### Calculated distance to the site's neighbours and change in volume per atom of nitrogen-doped crystals

In the table that follows, each of 6 nitrogen-doped crystals is listed with its distance to the site's neighbours and change in volume per atom, as calculated in UPET with PET-OMAD-S.

\begin{tabular}{lrrrr}
\hline
crystal & crystal structure & defect & mean distance to neighbours (Å) & change in volume (\%) \\
\hline
TaSi3C4 & P3m1 & N-doped, cell of 32 atoms & 1.9335 & -0.80 \\
Si3SnC4 & P3m1 & N-doped, −1.5\% biaxial strain in the (0001) plane, cell of 32 atoms & 1.9451 & -0.11 \\
TaSiC2 & P6\_3mc & N-doped, cell of 32 atoms & 2.0027 & -0.69 \\
W2C & P-31m & N-doped, cell of 27 atoms & 2.1053 & -0.24 \\
Si5C & P3m1 & N-doped, cell of 24 atoms & 2.1496 & 2.04 \\
TaC & I4/mmm & N-doped, −1.6\% biaxial strain in the (001) plane, cell of 32 atoms & 2.2731 & -0.06 \\
\hline
\end{tabular}

The change in volume per atom is largest for N-doped Si5C, at 2.04 %, and smallest for N-doped TaSi3C4, at -0.80 %. If we order the crystals by distance to the site's neighbours, the change in volume per atom mostly increases along the list, so a larger distance to the site's neighbours tends to come with a larger change in volume per atom.

N-doped TaSiC2 and N-doped Si3SnC4 go against this tendency. N-doped TaSiC2 has the larger distance to the site's neighbours (2.0027 Å against 1.9451 Å), yet its change in volume per atom is smaller: -0.69 % against -0.11 %. Averaging the change in volume per atom over the 3 crystals that contain tantalum gives -0.52 %, compared with 0.56 % for the rest.